**Calculated distance to the site's neighbours, maximum atomic spin moment and change in volume per atom of point defects in crystals that contain sulfur**

Below you will find 6 point defects in crystals that contain sulfur, together with their distance to the site's neighbours, maximum atomic spin moment and change in volume per atom. These numbers were calculated using CP2K 2026.2 and LDA.

```
crystal  crystal structure                                           defect  mean distance to neighbours (Å)  max. spin moment of an atom (μB)  change in volume (%)
Cr2CdS4             spinel                                         12.5% Co                            2.260                              3.17                 -1.44
BiSBr                 Pnma                       Se-doped, cell of 24 atoms                            2.894                              0.70                 -0.29
VMoSe3S               P3m1  16.7% P, −1% biaxial strain in the (0001) plane                            2.270                              0.51                 -5.14
ZnS            zinc blende                       In-doped, cell of 32 atoms                            2.576                              0.39                  2.89
VS2              CdI2 type                                           25% Sb                            2.779                              0.38                 11.57
AlPS4                P-42c                       Sn-doped, cell of 24 atoms                            2.564                              0.24                  2.14
```

Broadly speaking, where the change in volume per atom is larger, the maximum atomic spin moment is smaller. Not every pair follows this. The maximum atomic spin moment of Cr2CdS4 with 12.5% Co (3.17 μB) is larger than that of VMoSe3S with 16.7% P (0.51 μB), even though Cr2CdS4 with 12.5% Co has a larger change in volume per atom, -1.44 % against -5.14 %. Of the crystals in the table, Cr2CdS4 with 12.5% Co has the largest maximum atomic spin moment, at 3.17 μB, and Sn-doped AlPS4 has the smallest, at 0.24 μB.